For 13 films with (010) faces I ran PBE calculations in Quantum ESPRESSO 7.5. The table gives the resulting surface energy and work function.

```
crystal	crystal structure	film	surface energy (J/m²)	work function (eV)
VBiN2F2(010)	Cmmm	7.5 Å	0.10	5.73
Ag2PdO2(010)	Immm	9.1 Å	0.70	5.10
CoNiSiGe(010)	Pmc2_1	11.8 Å	1.88	4.27
NiSi(010)	Pnma	8.4 Å	1.83	4.81
Ta3Nb(010)	Cmmm	4.7 Å	2.30	4.53
ZrTiSi4(010)	P2_1/m	3.6 Å	1.58	4.27
TiNbAl4(010)	Amm2	5.9 Å	1.91	4.23
Pt4SiGe(010)	C2/m	8.0 Å	1.41	5.03
TaWO4(010)	Cmmm	10.7 Å	1.38	4.61
Zr2HfTiO8(010)	Cmmm	3.4 Å	1.79	5.61
Al3Ag(010)	C2/m	4.4 Å	0.89	4.25
CaZnCd(010)	Ima2	16.0 Å	0.79	2.87
V3Ga(010)	Cmmm	4.2 Å	1.74	4.49
```

- Of all entries, Ta3Nb(010) has the highest surface energy (2.30 J/m²) and VBiN2F2(010) the lowest (0.10 J/m²).
- In this table the surface energy does not follow the work function in any clear way.
- For TiNbAl4(010) and Al3Ag(010) the work function is almost equal (4.23 eV, 4.25 eV). Their surface energies differ clearly, 1.91 J/m² and 0.89 J/m².